Here I report calculated surface energy, mean nearest-neighbour distance, ionisation energy and electron affinity for 9 films with (100) faces that contain carbon. All values come from PBEsol calculations carried out in the unnamed code.

| crystal | crystal structure | film | surface energy (J/m²) | mean nearest-neighbour distance (Å) | ionisation energy (eV) | electron affinity (eV) |
|---|---|---|---|---|---|---|
| SrB2C2(100) | I4/mcm | 10.8 Å | 2.090 | 1.7388 | 4.662 | 3.50 |
| Si2GeSnC2(100) | I-4m2 | 3.5 Å | 0.930 | 1.9561 | 3.831 | 3.63 |
| SiC(100) | C2/m | 19.9 Å | 1.489 | 1.7292 | 4.049 | 3.78 |
| Zr4P4C(100) | I4/mmm | 4.6 Å | 0.837 | 2.3503 | 4.304 | 3.79 |
| GeSn2C(100) | Pmn2_1 | 7.8 Å | 0.892 | 2.2663 | 4.470 | 4.16 |
| Si2Ge4Sn3C(100) | Imm2 | 4.0 Å | 0.616 | 2.2934 | 4.669 | 4.23 |
| Si5Ge4C(100) | Imm2 | 3.7 Å | 0.918 | 2.1356 | 5.075 | 4.38 |
| Si2GeC(100) | Pmn2_1 | 6.8 Å | 1.256 | 1.9745 | 4.896 | 4.55 |
| HfSi4C5(100) | I-4 | 10.6 Å | 3.669 | 1.8721 | 5.087 | 4.97 |

Crystals with a larger electron affinity tend to have a higher ionisation energy as well. An exception is found for SiC(100) and SrB2C2(100): the electron affinity of SiC(100) is larger (3.78 eV against 3.50 eV), yet its ionisation energy is lower (4.049 eV against 4.662 eV). Averaged over the 6 crystals that contain silicon, the electron affinity is 4.26 eV. The remaining crystals average 3.82 eV.